In the table, 9 films with (110) faces appear with their minimum direct gap, electron affinity and surface energy. Each value was calculated with PBEsol in Quantum ESPRESSO.

\begin{tabular}{lrrrrr}
\hline
crystal & crystal structure & film & minimum direct gap (eV) & electron affinity (eV) & surface energy (J/m²) \\
\hline
SnSiO4(110) & C222\_1 & 10.2 Å & 2.72 & 5.875 & 0.449 \\
Sb4Te3Se3(110) & P-1 & 14.0 Å & 0.35 & 4.536 & 0.322 \\
GaAgO2(110) & I-42d & 3.6 Å & 1.88 & 4.484 & 0.523 \\
PbSe(110) & rock salt & 17.4 Å & 0.63 & 3.989 & 0.430 \\
Pb5Te4Se(110) & I4/mmm & 12.8 Å & 0.87 & 3.714 & 0.164 \\
CsRbPt3S4(110) & Fmm2 & 5.5 Å & 0.32 & 3.164 & 0.803 \\
Sc2InN3(110) & I4/mmm & 6.8 Å & 1.31 & 2.829 & 1.135 \\
Ca3BN3(110) & P4/mmm & 12.5 Å & 0.71 & 2.055 & 0.661 \\
Li2SiO3(110) & Cmc2\_1 & 4.7 Å & 3.93 & 1.738 & 0.988 \\
\hline
\end{tabular}

As a rule, though not without exceptions, the crystals with the higher surface energy were those with the smaller electron affinity. Comparing SnSiO4(110) with Pb5Te4Se(110) gave a counterexample. The surface energy of SnSiO4(110), 0.449 J/m², was higher than that of Pb5Te4Se(110), 0.164 J/m², whereas its electron affinity, 5.875 eV, was larger than the 3.714 eV found for Pb5Te4Se(110). In this set, the electron affinity ranged from 1.738 eV for Li2SiO3(110) to 5.875 eV for SnSiO4(110).